For 12 crystals that contain aluminium, LDA (VWN) calculations in FLEUR MaX-R8.1 yield the density of states near the Fermi level and Fermi velocity shown in the table. Before these runs, r2SCAN relaxes each crystal structure. The calculations do not produce the mean atomic mass. The formula determines it.

```
crystal               DOS within 0.2 eV of the Fermi level (states/eV per atom)  mean Fermi velocity (×10⁵ m/s)  mean atomic mass (u)
AlAuTe2 (P-3m1)                                                           0.375                             6.4                 119.8
Al2Au (antifluorite)                                                      0.307                            10.9                  83.6
Al2Pt (antifluorite)                                                      0.396                             9.9                  83.0
Al2Ir (antifluorite)                                                      0.417                             8.5                  82.1
Al2CuPt (P4mm)                                                            0.332                             8.0                  78.1
Al2CuIr (P4mm)                                                            0.419                             4.2                  77.4
AlGaNi2 (Heusler)                                                         0.417                             7.3                  53.5
Al2CoRu (Heusler)                                                         0.606                             4.4                  53.5
AlNi (P4/mmm)                                                             0.407                             7.1                  42.8
Al2Co (antifluorite)                                                      0.620                             5.7                  37.6
AlP (WC type)                                                             0.304                            11.6                  29.0
LiAl3 (Cu3Au type)                                                        0.327                            11.6                  22.0
```

The Fermi velocity and the density of states near the Fermi level mostly move in opposite directions across the table. The trend fails for Al2Ir against AlAuTe2: Al2Ir leads in Fermi velocity (8.5 ×10⁵ m/s against 6.4 ×10⁵ m/s), but its density of states near the Fermi level is higher (0.417 states/eV per atom against 0.375 states/eV per atom).